### Table of minimum optical phonon frequency, bulk modulus and elastic constant C13 for crystals of four elements

Using CHGNet 0.3.0 as implemented in the chgnet package, the minimum optical phonon frequency, bulk modulus and elastic constant C13 were computed for 19 crystals of four elements. The table summarizes these values. Unlike the other columns, the mean atomic mass is not calculated but is fixed by the chemical formula.

```
crystal	structure	min. optical phonon at Γ (cm⁻¹)	mean atomic mass (u)	bulk modulus (GPa)	C13 (GPa)
BaHfSO2	P4/mmm	-96	76.0	104.7	38.79
Li2NbVO6	R3	151	25.4	78.7	49.79
K2La2V3O10	I4/mmm	31	39.3	70.1	50.13
La2TiBiO6	R3	84	63.1	77.7	55.52
FeCuSO	P3m1	43	41.9	75.6	60.15
Sr3FeTeO7	I4mm	49	46.5	89.9	61.23
Li4Co3RuO8	R-3m	122	27.1	103.3	63.19
BaCoCO2	P4/mmm	-501	48.1	123.9	64.86
CsGaTc2O6	P4/mmm	-79	49.3	152.7	67.90
CsGaRu2O6	P4/mmm	-66	50.1	153.8	72.01
Sr2HfMnO6	P4/mmm	-51	50.5	133.1	72.32
SrCoCO2	P4/mmm	-405	38.1	146.6	73.27
Sr2ZrMnO6	P4/mmm	22	41.7	134.1	78.19
BaCaMn2O6	P4/mmm	-97	38.3	106.0	79.10
Sr3Zr2HfO9	P4/mmm	20	51.2	159.3	84.76
KScSn2O6	P4/mmm	-180	41.7	162.2	90.83
La2TiNiO6	P4/mmm	-27	48.0	164.4	105.80
CaCoCO2	P4/mmm	-350	28.6	145.5	113.63
PbSbNO2	P4/mmm	-272	75.0	162.8	115.09
```

As a rule, though not without exceptions, the crystals whose elastic constant C13 is higher are also those whose bulk modulus is higher. Not every pair follows this rule. With 79.10 GPa against 67.90 GPa, BaCaMn2O6 has a higher elastic constant C13 than CsGaTc2O6, but its bulk modulus is lower: 106.0 GPa compared with 152.7 GPa. FeCuSO also departs from the tendency. Its elastic constant C13 of 60.15 GPa is higher than the 38.79 GPa of BaHfSO2, yet its bulk modulus, 75.6 GPa, is lower than that of BaHfSO2, which is 104.7 GPa. No simple trend appears in the series CaCoCO2 145.5 GPa, SrCoCO2 146.6 GPa, BaCoCO2 123.9 GPa. A single element moves down its group, yet the bulk modulus goes up at some steps and down at others.

Imaginary phonon frequencies are listed in the table as negative numbers. Where such a value appears, the structure is not stable in the form given.